**Computed effective electron mass, volume per atom and minimum direct gap for crystals of space group I-4 that contain oxygen**

We calculated the effective electron mass, volume per atom and minimum direct gap of 13 crystals of space group I-4 that contain oxygen with r2SCAN, running the calculations in VASP. The table gathers the results. The mean atomic mass is listed for convenience. It is taken from the formula, not from the calculations.

```
crystal     electron mass (mₑ)  volume per atom (Å³)  mean atomic mass (u)  minimum direct gap (eV)
Sr2WTeO8                  1.02                14.797                  51.2                      3.7
HfZn4SiO8                 0.36                12.427                  42.6                      3.1
NaInW2O8                  0.87                11.958                  52.8                      2.7
ZnAgPO4                   0.45                13.539                  38.3                      2.9
AgGeBO4                   0.40                11.969                  36.5                      2.6
ZnAgSbO4                  0.29                16.184                  51.3                      0.9
WPb2TeO8                  1.38                15.164                  71.2                      3.0
Zn4SiSnO8                 0.29                12.393                  38.3                      2.4
BAsO4                     0.65                11.492                  25.0                      5.8
LuHf2TaO8                 1.89                11.333                  70.1                      4.4
BaCaZrHfO6                0.91                13.805                  54.3                      4.4
Zr2HfTiO8                 2.75                10.992                  44.7                      4.0
ZnAgAsO4                  0.35                14.632                  44.6                      1.9
```

The largest minimum direct gap belongs to BAsO4 (5.8 eV), the smallest to ZnAgSbO4 (0.9 eV). In this table, minimum direct gap and effective electron mass tend to move in the same direction, with a larger minimum direct gap in most cases pairing with a larger effective electron mass.

The trend breaks for BAsO4 and WPb2TeO8: BAsO4 has a larger minimum direct gap (5.8 eV, against 3.0 eV for WPb2TeO8), but the effective electron mass of BAsO4 is smaller, at 0.65 mₑ against 1.38 mₑ. In ZnAgPO4 2.9 eV, ZnAgAsO4 1.9 eV, ZnAgSbO4 0.9 eV, a single element is replaced by the next one down its group each time, and the minimum direct gap goes down with each replacement. The 4 crystals that contain silver have a mean minimum direct gap of 2.1 eV. For the others the mean is 3.7 eV.